For 8 films that contain selenium, the surface energy and ionisation energy were calculated with PBEsol, using Quantum ESPRESSO, and are given in the following table.

```json
[
  {"crystal": "Pb2SeS(110)", "crystal structure": "P4/mmm", "film": "9.0 Å", "surface energy (J/m²)": 0.31, "ionisation energy (eV)": 4.37},
  {"crystal": "BiSb3Te4Se2(010)", "crystal structure": "Cm", "film": "6.3 Å", "surface energy (J/m²)": 0.44, "ionisation energy (eV)": 4.69},
  {"crystal": "ZrSiSe(100)", "crystal structure": "P4/nmm", "film": "7.2 Å", "surface energy (J/m²)": 1.68, "ionisation energy (eV)": 4.70},
  {"crystal": "GeSe(11-20)", "crystal structure": "R3m", "film": "11.7 Å", "surface energy (J/m²)": 0.36, "ionisation energy (eV)": 4.84},
  {"crystal": "ZnSe2(110)", "crystal structure": "Pa-3", "film": "6.6 Å", "surface energy (J/m²)": 0.49, "ionisation energy (eV)": 5.05},
  {"crystal": "GaInSe2(100)", "crystal structure": "Pmn2_1", "film": "4.0 Å", "surface energy (J/m²)": 0.18, "ionisation energy (eV)": 5.46},
  {"crystal": "MgZn3CdSe5(100)", "crystal structure": "Imm2", "film": "6.1 Å", "surface energy (J/m²)": 0.44, "ionisation energy (eV)": 5.59},
  {"crystal": "CdSe(110)", "crystal structure": "zinc blende", "film": "8.6 Å", "surface energy (J/m²)": 0.33, "ionisation energy (eV)": 5.70}
]
```

Of all crystals listed, ZrSiSe(100) has the highest surface energy (1.68 J/m²) and GaInSe2(100) the lowest (0.18 J/m²). A relation between the ionisation energy and the surface energy is not apparent from these data. The ionisation energy hardly distinguishes BiSb3Te4Se2(010) from ZrSiSe(100) (4.69 eV against 4.70 eV). The surface energy, however, is 0.44 J/m² for BiSb3Te4Se2(010) and 1.68 J/m² for ZrSiSe(100).